**Calculated band gap, ionisation energy and electron affinity of films with (100) faces**

The table lists the band gap, ionisation energy and electron affinity of 13 films with (100) faces, calculated with HSE06@PBE in GPAW. All crystal structures were relaxed beforehand with PBE.

```
crystal,crystal structure,film,band gap (eV),ionisation energy (eV),electron affinity (eV)
Te5Se(100),C2,5.8 Å,0.418,5.72,5.3
Cd3Te2S(100),I-4m2,6.8 Å,1.860,5.76,3.9
BaZnPF(100),P4/nmm,4.2 Å,1.943,4.57,2.6
InAlN2(100),Pna2_1,8.6 Å,2.013,6.12,4.1
Al3B2P5(100),Imm2,3.6 Å,2.183,6.10,3.9
Cd2HgTe3(100),I-4m2,4.7 Å,2.191,5.73,3.5
LiBeP(100),P4/nmm,7.2 Å,2.235,4.71,2.5
Rb2S3(100),Cmc2_1,3.8 Å,2.510,5.15,2.6
InHO2(100),Pmn2_1,13.3 Å,3.061,7.76,4.7
GeO2(100),Pbcn,8.8 Å,3.272,9.74,6.5
MgH2(100),rutile,13.5 Å,4.499,6.86,2.4
HfO2(100),Pca2_1,10.6 Å,5.922,8.29,2.4
MgF2(100),rutile,4.7 Å,8.574,11.28,2.7
```

Among the listed crystals, the band gap is largest for MgF2(100) (8.574 eV) and smallest for Te5Se(100) (0.418 eV). In general, the ionisation energy is higher where the band gap is larger. Compared with Cd3Te2S(100), LiBeP(100) has a larger band gap (2.235 eV against 1.860 eV) and nevertheless a lower ionisation energy (4.71 eV against 5.76 eV). The 3 crystals that contain tellurium have a mean band gap of 1.490 eV, compared with 3.621 eV for the others.